**Computed degree of spin polarisation near the Fermi level and net spin moment per atom of selected crystals of space group P4/nmm**

For 7 crystals of space group P4/nmm, the degree of spin polarisation near the Fermi level and net spin moment per atom were calculated with LDA, using SIESTA, and are listed in the table. All geometries had been relaxed with PBEsol prior to the calculations reported here. Unlike the other columns, the mean atomic mass is taken from the formula, not calculated.

```
crystal,degree of spin polarisation (%),mean atomic mass (u),net moment per atom (μB)
MnAlGe,58,51.52,0.57
CaMnZn2,49,56.44,0.73
YMnAl,41,56.94,0.75
CoNi,71,58.81,1.08
NaMnSb,21,66.56,1.19
CoPdGe,45,79.33,0.13
Co2Sb,50,79.88,0.41
```

At 71 %, the degree of spin polarisation near the Fermi level of CoNi is the highest in the set. At the other end is NaMnSb, with 21 %. Across these entries, the degree of spin polarisation near the Fermi level and the net spin moment per atom vary without an evident pattern between them. On average, the degree of spin polarisation near the Fermi level is 42 % for the 4 crystals that contain manganese, and 55 % for the rest.